The table below lists the transverse speed of sound, elastic constant C33 and net spin moment per atom of 6 crystals that contain sodium, all calculated with PBEsol in the unnamed plane-wave code.

```
crystal           transverse speed of sound (km/s)  C33 (GPa)  net moment per atom (μB)
NaCrS2 (R-3m)                                3.427         95                     0.750
Na3CrF6 (P-31c)                              2.497         66                     0.300
NaMnP (P4/nmm)                               3.039         50                     0.430
Na3CrBr6 (P-31c)                             1.353         25                     0.300
Na3CrI6 (P-31c)                              1.069         19                     0.300
KNaMnCl6 (P312)                              1.439         13                     0.333
```

There is a general tendency for the transverse speed of sound to be higher in crystals whose elastic constant C33 is higher, even if not every pair follows it. One exception is Na3CrF6 compared with NaMnP. Its elastic constant C33 of 66 GPa exceeds the 50 GPa of NaMnP, while its transverse speed of sound of 2.497 km/s is lower than the 3.039 km/s of NaMnP. The elastic constant C33 is highest for NaCrS2, at 95 GPa, and lowest for KNaMnCl6, at 13 GPa.